Results: maximum atomic spin moment and gap between filled and empty levels for point defects in crystals that contain oxygen

This table holds the maximum atomic spin moment and gap between filled and empty levels of 9 point defects in crystals that contain oxygen, calculated with rSCAN in VASP. Before these calculations I had relaxed all crystal structures with r2SCAN.

```
crystal	crystal structure	defect	max. spin moment of an atom (μB)	gap between filled and empty levels (eV)
Na3LiAl4O8	C2	Al vacancy (site 1 of 3), cell of 31 atoms	0.62	0.188
SiGe2SnO8	Cmmm	Ge vacancy, cell of 23 atoms	0.53	0.000
Sc2SO2	P6_3/mmc	Sc vacancy, cell of 29 atoms	0.14	0.000
ZrO2	P4_2/nmc	Zr vacancy, cell of 23 atoms	0.68	1.009
Ba2TaBiO6	R-3	W-doped, cell of 40 atoms	0.70	0.327
LiO	P6_3/mmc	2.78% As	0.32	0.000
ZrHf3O8	Amm2	Nb-doped, cell of 24 atoms	0.77	0.364
Y2Si2O7	C2/m	Hf-doped, cell of 33 atoms	0.55	0.349
InCuO2	R-3m	Zn-doped, cell of 28 atoms	0.14	0.000
```

On the whole, the maximum atomic spin moment is larger where the gap between filled and empty levels is larger. An exception is the Zr vacancy in ZrO2: its gap between filled and empty levels is larger than that of W-doped Ba2TaBiO6 (1.009 eV against 0.327 eV), yet its maximum atomic spin moment is smaller (0.68 μB against 0.70 μB).